Listed below are the density and volume per atom of 8 crystals of two elements. The values were calculated with UPET at the PET-OMat-S level. Unlike the other quantities, the mean atomic mass is fixed by the chemical formula and requires no calculation.

```
crystal    structure  density (g/cm³)  mean atomic mass (u)  volume per atom (Å³)
Sc2Se3          Pnma             5.06                    65                 21.44
MoSi       CsCl type             7.30                    62                 14.11
CoGe            Pnma             8.21                    66                 13.31
In2Bi    cubic Laves             8.21                   146                 29.58
PdTe       NiAs type             8.82                   117                 22.04
GePb           I-4m2             8.84                   140                 26.29
SmO        rock salt             9.06                    83                 15.24
CuAu2         I4/mmm            15.91                   152                 15.91
```

A broad positive correlation between density and mean atomic mass is observed, with a higher density mostly going together with a higher mean atomic mass. This tendency is not followed by SmO and In2Bi. Although the density of SmO is higher (9.06 g/cm³ against 8.21 g/cm³), its mean atomic mass of 83 u is lower than the 146 u of In2Bi. Although the atoms of In2Bi are heavier than those of SmO, a lower density is obtained for In2Bi, because they take up more room (29.58 Å³ against 15.24 Å³ per atom). The upper end of the density range is occupied by CuAu2 (15.91 g/cm³) and the lower end by Sc2Se3 (5.06 g/cm³).